# Table of lattice parameter a and density for crystals of space group Pnnm that contain sulfur

Below are the lattice parameter a and density of 8 crystals of space group Pnnm that contain sulfur. The values come from PBEsol calculations done in GPAW 26.7.0, not from measurement.

| crystal | a (Å) | density (g/cm³) |
|---|---|---|
| LiAuS2 | 6.16 | 5.898 |
| LiAgS2 | 6.08 | 4.135 |
| LiCuS2 | 5.83 | 3.496 |
| TaS2 | 5.59 | 7.129 |
| PtS2 | 5.25 | 8.168 |
| RuS2 | 4.51 | 6.097 |
| FeS2 | 4.38 | 5.065 |
| InS | 4.37 | 5.315 |

For these crystals, knowing the density tells you little about the lattice parameter a.